I ran SCAN calculations in VASP 6.6.1 on 10 crystals of three elements, and the table below collects their effective hole masses. Before these calculations, all structures were relaxed with r2SCAN. Unlike the other columns, the mean atomic mass follows from the formula alone.

| crystal | hole mass (mₑ) | mean atomic mass (u) |
|---|---|---|
| AlB5O (C2/m) | 0.361 | 13.86 |
| YScN2 (P4/nmm) | 0.371 | 40.47 |
| Zn2CdS3 (I-4m2) | 0.393 | 56.56 |
| LiInSe2 (I-42d) | 0.477 | 69.93 |
| HfSi5C6 (P3m1) | 0.739 | 32.58 |
| MnWO4 (P2/c) | 0.997 | 50.46 |
| ZrHfO4 (Pc) | 1.820 | 55.62 |
| CrSbO4 (Cmcm) | 1.887 | 39.63 |
| ZrTi3O8 (P2) | 2.181 | 30.23 |
| Si3GeO8 (C2) | 2.414 | 23.74 |

Sorting by mean atomic mass does not bring the effective hole mass into any recognisable order. For the 6 entries that contain oxygen, the mean effective hole mass comes to 1.610 mₑ. For the others it is 0.495 mₑ. I note that Zn2CdS3 and ZrHfO4 are close in mean atomic mass, 56.56 u versus 55.62 u, yet far apart in effective hole mass, 0.393 mₑ versus 1.820 mₑ.